# Calculated formation energy and mean nearest-neighbour distance of crystals of space group R3m that contain silver

Set: 8 crystals of space group R3m that contain silver. Quantities: formation energy and mean nearest-neighbour distance. Source: PBE calculations in GPAW.

| crystal | formation energy (eV/atom) | mean nearest-neighbour distance (Å) |
|---|---|---|
| AgBS2 | 0.039 | 2.015 |
| Ag3Au3Sn2 | -0.068 | 2.914 |
| Li2Ag | -0.105 | 2.797 |
| Ag3TeS3Cl | -0.178 | 2.494 |
| LiAgIBr | -0.877 | 2.855 |
| NaAgIBr | -0.915 | 2.972 |
| RbAgIBr | -0.993 | 3.143 |
| KAgIBr | -1.001 | 3.099 |

A higher formation energy usually goes with a smaller mean nearest-neighbour distance in this table. Not all pairs follow the trend. Ag3Au3Sn2 has a higher formation energy than Ag3TeS3Cl (-0.068 eV/atom vs. -0.178 eV/atom). Its mean nearest-neighbour distance is larger, though: 2.914 Å vs. 2.494 Å.

The formation energy spans from -1.001 eV/atom for KAgIBr to 0.039 eV/atom for AgBS2. Group 1: the 4 crystals that contain bromine, mean formation energy -0.947 eV/atom. Group 2: all others, mean formation energy -0.078 eV/atom. LiAgIBr -0.877 eV/atom, NaAgIBr -0.915 eV/atom, KAgIBr -1.001 eV/atom, RbAgIBr -0.993 eV/atom. Here one element moves down its group, but the formation energy neither rises nor falls all the way.